### Densities of states near the Fermi level of crystals of three elements

Here are 15 crystals of three elements. Their densities of states near the Fermi level were calculated with LDA in GPAW 26.7.0. Relaxation was done separately, with PBE. Mean atomic mass comes straight from the formula, not from the calculations.

```
crystal   structure  mean atomic mass (u)  DOS within 0.2 eV of the Fermi level (states/eV per atom)
ScH2Cl       P6/mmm                 20.61                                                      0.098
Al4CoNi        R-3m                 37.59                                                      0.538
NbCrN2         P3m1                 43.23                                                      0.609
Cu2SeS         P3m1                 59.53                                                      0.798
NiPdSi         P3m1                 64.40                                                      0.418
In4P3Cl3         Cm                 65.86                                                      0.153
NiCu4Ag          Cm                 70.12                                                      0.416
NbNi2Ge        Pmmn                 70.73                                                      0.915
Ga2SbP         P3m1                 73.05                                                      0.064
BaGa4Cu3     P4/mmm                 75.86                                                      0.450
NiPtSi         P3m1                 93.95                                                      0.398
Ga2GeTe4      I-4m2                103.21                                                      0.609
GaSbTe3        Immm                114.86                                                      0.390
AuSn8Sb        C222                126.84                                                      0.497
HfPtGe2      Pmn2_1                129.71                                                      0.392
```

The density of states near the Fermi level says little about the mean atomic mass here. Split the table: the 3 crystals that contain germanium average 0.639 states/eV per atom in density of states near the Fermi level, the others 0.402 states/eV per atom. NbNi2Ge tops the table in density of states near the Fermi level with 0.915 states/eV per atom, while Ga2SbP sits at the bottom with 0.064 states/eV per atom.